**A table of densities for crystals that contain oxygen**

For 10 crystals that contain oxygen, the following table gives the densities as calculated with PET-OMat-S+D3(BJ) in UPET 0.3.1. The mean atomic mass is fixed by the formula, so it is not a calculated result like the rest.

```
crystal  structure  density (g/cm³)  mean atomic mass (u)
LiVPO5        C2/m              2.7                 21.11
VPO5        P4/nmm              3.2                 23.13
Nb2O5         C2/m              4.4                 37.97
SnO2          Pccn              4.5                 50.24
GaO           Immm              5.2                 42.86
MgSb2O6   P4_2/mnm              5.9                 40.42
HfSiO4    I4_1/amd              6.9                 45.10
In2O3         R-3c              7.1                 55.53
LuAlO3        C2/m              7.4                 49.99
LuTaO4        P2/c              9.8                 69.99
```

No crystal here goes above the density of LuTaO4, which is 9.8 g/cm³, or below that of LiVPO5, which is 2.7 g/cm³. On the whole, crystals with a higher mean atomic mass also have a higher density, though not every pair follows this.

SnO2 goes against this: its mean atomic mass is higher than that of MgSb2O6 (50.24 u against 40.42 u), yet its density is lower (4.5 g/cm³ against 5.9 g/cm³). Although the atoms of SnO2 are heavier than those of MgSb2O6, SnO2 is the less dense of the two. This is because each atom occupies more space, 18.4 Å³ compared with 11.4 Å³. Density is mean atomic mass over volume per atom, so the volume wins out here.